Crystals of space group R3m that contain antimony: density of states near the Fermi level, density and mean nearest-neighbour distance

The table lists density of states near the Fermi level, density and mean nearest-neighbour distance for 19 crystals of space group R3m that contain antimony, calculated with PBE in VASP. Unlike the other columns, mean atomic mass is taken from the formula rather than calculated.

| crystal | DOS within 0.2 eV of the Fermi level (states/eV per atom) | density (g/cm³) | mean atomic mass (u) | mean nearest-neighbour distance (Å) |
|---|---|---|---|---|
| CdSnSb2 | 0.24 | 5.42 | 119 | 2.837 |
| InBSbN | 0.14 | 6.09 | 65 | 1.902 |
| AlBSb2 | 0.05 | 4.82 | 70 | 2.410 |
| Ga3In2Sb4P | 0.09 | 5.18 | 96 | 2.645 |
| GeSb2P2I2 | 0.58 | 5.43 | 90 | 2.833 |
| In4BSb5 | 0.10 | 5.45 | 108 | 2.699 |
| SnPbSbP | 0.43 | 5.89 | 120 | 2.782 |
| ZnSiSbAs | 0.34 | 4.68 | 73 | 2.532 |
| HgSiSb2 | 0.35 | 6.08 | 118 | 2.672 |
| In5Sb4N | 0.19 | 5.53 | 108 | 2.664 |
| In2B3Sb4P | 0.35 | 5.81 | 78 | 2.342 |
| Mn2NiAuSb2 | 0.24 | 8.54 | 102 | 2.592 |
| ZnSiSb2 | 0.23 | 4.88 | 84 | 2.615 |
| GaAg3Au3Sb | 0.28 | 12.11 | 138 | 2.838 |
| BSbN2 | 0.24 | 6.09 | 40 | 1.740 |
| PbSb2P2I2 | 0.58 | 6.22 | 109 | 2.936 |
| InBSb2 | 0.21 | 5.72 | 92 | 2.455 |
| In3B2Sb4P | 0.14 | 5.47 | 88 | 2.436 |
| Mn2CoCuSb2 | 0.28 | 7.49 | 79 | 2.526 |

- The mean nearest-neighbour distance is largest for PbSb2P2I2, at 2.936 Å, and smallest for BSbN2, at 1.740 Å.
- A larger mean nearest-neighbour distance tends to go with a higher mean atomic mass.
- GeSb2P2I2 and In5Sb4N break the pattern. The mean nearest-neighbour distance of GeSb2P2I2 is larger (2.833 Å against 2.664 Å), but its mean atomic mass is lower (90 u against 108 u).
- ZnSiSbAs likewise runs against the trend. Its mean nearest-neighbour distance of 2.532 Å is larger than the 2.436 Å of In3B2Sb4P, while its mean atomic mass of 73 u is lower than the 88 u of In3B2Sb4P.
- With almost equal mean nearest-neighbour distances, 2.833 Å and 2.838 Å, GeSb2P2I2 and GaAg3Au3Sb still differ clearly in mean atomic mass: 90 u against 138 u.